**Values of electron affinity and minimum direct gap for films that contain aluminium**

The table lists the electron affinity and minimum direct gap of 10 films that contain aluminium, calculated with r2SCAN in VASP. The geometries come from an earlier relaxation with PBEsol.

```
crystal	crystal structure	film	electron affinity (eV)	minimum direct gap (eV)
Al2AsP(11-20)	R3m	5.9 Å	5.13	0.538
Al3SbAsP(010)	Cm	6.1 Å	5.11	0.545
AlP(110)	zinc blende	17.4 Å	4.54	1.835
AlGaInN3(001)	P2_1	9.8 Å	4.30	2.047
InAlN2(11-20)	–	7 Å, Al at the surface	4.15	1.548
AlGaIn3P5(010)	Imm2	8.1 Å	4.08	1.781
Al5InN6(010)	C2/m	8.9 Å	4.01	0.591
AlAgSeS(010)	Cc	12.2 Å	3.88	2.252
LaAlH6(11-20)	R-3m	16.1 Å	2.96	3.196
AlN(10-10)	wurtzite	5.4 Å	2.85	3.162
```

- The minimum direct gap ranges from 0.538 eV for Al2AsP(11-20) to 3.196 eV for LaAlH6(11-20).
- Where the electron affinity is larger, the minimum direct gap is mostly smaller.
- A counterexample is AlP(110), whose electron affinity of 4.54 eV is larger than the 4.01 eV of Al5InN6(010), while its minimum direct gap, 1.835 eV, is larger than the 0.591 eV found for Al5InN6(010).
- Also contrary to the tendency, AlGaInN3(001) has a larger electron affinity than AlGaIn3P5(010), 4.30 eV compared with 4.08 eV, while its minimum direct gap, at 2.047 eV, is larger than the 1.781 eV found for AlGaIn3P5(010).
- Averaged over the 4 crystals that contain phosphorus, the minimum direct gap is 1.175 eV, against 2.133 eV for the rest.